Band gaps computed for crystals that contain selenium

Using PySCF at the HSE06 level, we obtain the band gaps for 7 crystals that contain selenium. The table below summarizes them. The crystal structures used here come from an earlier relaxation with rev-vdW-DF2. The calculations do not produce the mean atomic mass. We obtain it from the formula.

| crystal | band gap (eV) | mean atomic mass (u) |
|---|---|---|
| GeSn3Se4 (Pm-3m) | 0.00 | 93.1 |
| Ge3SnSe4 (Pm-3m) | 0.00 | 81.6 |
| GeSe (P6_3mc) | 0.17 | 75.8 |
| Ge2SeS (Amm2) | 0.88 | 64.1 |
| GeSnSeS (Pm) | 0.98 | 75.6 |
| MoSeS (P-6m2) | 1.10 | 69.0 |
| GeSnSeS (Pmc2_1) | 1.31 | 75.6 |

GeSe and GeSnSeS (Pmc2_1) have nearly the same mean atomic mass, 75.8 u and 75.6 u, yet their band gap differs clearly: 0.17 eV against 1.31 eV. The table shows a general tendency for the band gap to drop as the mean atomic mass grows. Compare GeSnSeS (Pmc2_1) with Ge2SeS. The mean atomic mass of GeSnSeS (Pmc2_1) is higher (75.6 u against 64.1 u), while its band gap is larger (1.31 eV against 0.88 eV). The mean band gap is 1.07 eV among the 4 crystals that contain sulfur and 0.06 eV among the others.